### Table: density, formation energy and mean nearest-neighbour distance for crystals that contain manganese

The table below lists the density, formation energy and mean nearest-neighbour distance of 20 crystals that contain manganese, which I calculated with PBEsol in the unnamed code. The column with the mean atomic mass needs no calculation, since the formula already fixes it.

```
crystal	structure	mean atomic mass (u)	density (g/cm³)	formation energy (eV/atom)	mean nearest-neighbour distance (Å)
Mn3Cd2Te5	R3m	102.76	5.3	-0.065	2.719
MnCoPt6	P4mm	160.54	18.6	-0.173	2.705
MnCd2Re5Ge4	Cmmm	125.11	11.9	0.336	2.591
Ti3TaMn4	C2/m	68.04	8.7	-0.295	2.548
KMnCoAs2	I-4m2	60.56	5.2	-0.366	2.534
Mn2Ni3Pd3	P4mm	75.65	10.0	-0.095	2.532
HfMn2	P6_3/mmc	96.12	11.8	-0.299	2.531
MnPt2Se3	P-3m1	113.67	9.9	-0.231	2.501
Mn3AlNi4	Im-3m	53.32	7.5	-0.135	2.482
MnAl2Si	P6_3/mmc	34.25	4.2	-0.332	2.453
V2MnFe	P4/mmm	53.17	7.8	-0.252	2.451
MnFe3CoNi3	Pmm2	57.19	8.7	0.075	2.395
Mn3Ge	Pm-3n	59.36	8.8	-0.083	2.299
MnCu3Se2S2	Cmm2	58.45	4.9	-0.328	2.235
Sr2MnGeO6	P-3m1	39.88	5.4	-2.267	2.062
NbMnC	Pnc2	53.29	7.6	-0.216	2.046
MnCoSeC	Pmn2_1	51.21	7.1	0.066	2.010
Mn2NCl	Cm	39.83	5.0	-0.399	1.986
Mn2FeAuO6	R3	45.87	7.4	-1.191	1.906
Mn2FeAs6C6	P-31m	45.82	3.9	1.359	1.860
```

At one end of the range in mean nearest-neighbour distance stands Mn3Cd2Te5 with 2.719 Å, at the other Mn2FeAs6C6 with 1.860 Å. On the whole, crystals with a higher mean atomic mass also have a larger mean nearest-neighbour distance, though the rule is not strict. Compare NbMnC and MnAl2Si. The mean atomic mass is 53.29 u for NbMnC and 34.25 u for MnAl2Si, the mean nearest-neighbour distance 2.046 Å and 2.453 Å. Here the crystal with the higher mean atomic mass has the smaller mean nearest-neighbour distance, contrary to the trend. Likewise, MnPt2Se3 has a higher mean atomic mass than Ti3TaMn4, at 113.67 u compared with 68.04 u, while its mean nearest-neighbour distance, 2.501 Å, is smaller than that of Ti3TaMn4, which is 2.548 Å.